Summary of computed densities of states near the Fermi level for crystals of space group Fmmm

The table lists the densities of states near the Fermi level of 15 crystals of space group Fmmm, calculated with LDA in FLEUR. Prior to these calculations, the structures were relaxed with PBEsol. The mean atomic mass column was determined from the composition alone and did not depend on the calculations.

```
crystal  DOS within 0.2 eV of the Fermi level (states/eV per atom)  mean atomic mass (u)
NbW2Si6                                                       0.27                    70
NaSn2                                                         0.43                    87
WMo6                                                          0.57                   109
ReW2                                                          0.76                   185
W2Mo                                                          0.51                   155
WMo2                                                          0.58                   125
W3Mo2                                                         0.51                   149
W2Mo3                                                         0.55                   131
Fe2Co                                                         1.11                    57
ReMo2                                                         0.89                   126
Nb3W2                                                         0.75                   129
NbMo2                                                         0.53                    95
TaW2                                                          0.44                   183
TiTaN2O                                                       0.59                    55
Nb6W                                                          1.18                   106
```

Of the crystals in the table, Nb6W had the highest density of states near the Fermi level (1.18 states/eV per atom) and NbW2Si6 the lowest density of states near the Fermi level (0.27 states/eV per atom). The data gave no indication that the mean atomic mass and the density of states near the Fermi level were related.